### Results for crystals that contain silicon: band gaps

Below: band gaps for 12 crystals that contain silicon, as calculated with HSE06 in the unnamed code. The crystal structures had been relaxed with PBE before these calculations. The mean atomic mass was added from the formula and did not come from the calculations.

```
crystal,mean atomic mass (u),band gap (eV)
SiO2 (P3_121),20.0,7.5
SiO2 (P3_221),20.0,7.5
ScGaSi2O7 (C2),25.7,5.9
HfSi5N8 (Pm),30.8,4.2
SiGeN2 (I-42d),32.2,0.0
HfSiGe2O8 (Pmmm),40.0,3.1
ZrHfSiGeO8 (P2),41.5,4.9
Hf3Si3N8 (Imm2),52.3,2.4
Cu2HgSiO4 (P-3m1),52.5,0.0
SiGe11 (Cm),68.9,0.6
Zr4Pd3PtSi2Ge2 (Pm),90.1,0.0
IrSi (P2_13),110.2,0.0
```

For the 6 crystals that contain oxygen, the mean band gap came to 4.8 eV. For the remaining crystals it came to 1.2 eV. In most cases, a crystal with a higher mean atomic mass showed a smaller band gap. Hf3Si3N8 and SiGeN2 were one exception. Although Hf3Si3N8 had the higher mean atomic mass (52.3 u, against 32.2 u for SiGeN2), its band gap of 2.4 eV was larger than the 0.0 eV of SiGeN2.

Whether every one of these crystals can actually be made was not settled by the calculations, and some are known only on paper.